The density, band gap and density of states near the Fermi level of 9 crystals that contain scandium have been calculated with SCAN, using VASP. The results are collected in the following table.

| crystal | density (g/cm³) | band gap (eV) | DOS within 0.2 eV of the Fermi level (states/eV per atom) |
|---|---|---|---|
| ScHfIr4 (F-43m) | 17.3 | 0.00 | 0.61 |
| Sc2GeTe (R-3m) | 5.2 | 0.00 | 0.15 |
| Sc3Al3Ga2Ir (P-62m) | 5.8 | 0.00 | 0.35 |
| YSc (WC type) | 3.8 | 0.00 | 1.92 |
| ScGa3 (Cu3Au type) | 6.3 | 0.00 | 0.39 |
| ScV2BrN2 (P-6m2) | 5.4 | 0.00 | 0.70 |
| ScHfCo4 (F-43m) | 9.9 | 0.00 | 1.03 |
| ScTa (P4/mmm) | 9.5 | 0.00 | 1.00 |
| ScZn3B (Pm-3m) | 5.8 | 0.00 | 0.57 |

Of all entries, ScHfIr4 has the highest density, at 17.3 g/cm³, while YSc has the lowest, at 3.8 g/cm³. No clear relation between the density and the density of states near the Fermi level is seen in this table.